We calculated the formation energy and density of 9 crystals of space group R3m that contain oxygen with MACE-MPA-0+D3(BJ), using MACE. The results are given in the table. The mean atomic mass is not a calculated result. It follows from the formula.

| crystal | formation energy (eV/atom) | mean atomic mass (u) | density (g/cm³) |
|---|---|---|---|
| CeZrS2O2 | -2.626 | 54.6 | 4.95 |
| CsLiTaNbO6 | -2.575 | 51.0 | 6.17 |
| CsClO3 | -1.040 | 43.3 | 3.52 |
| BaSrTi2O6 | -3.348 | 41.7 | 5.50 |
| SiGeSn2O8 | -1.794 | 38.8 | 2.69 |
| ScAlCdO4 | -2.523 | 35.5 | 4.77 |
| MgAlInO4 | -2.625 | 32.9 | 4.83 |
| Mg3ZnO4 | -2.536 | 25.3 | 4.39 |
| LiHO | -1.683 | 8.0 | 1.70 |

Crystals with a higher density mostly have a lower formation energy. Compare CsLiTaNbO6 and CeZrS2O2. The density is 6.17 g/cm³ for CsLiTaNbO6 and 4.95 g/cm³ for CeZrS2O2. The formation energy of CsLiTaNbO6, -2.575 eV/atom, is nevertheless higher than that of CeZrS2O2, -2.626 eV/atom. CsClO3 has the highest formation energy, at -1.040 eV/atom, and BaSrTi2O6 the lowest, at -3.348 eV/atom.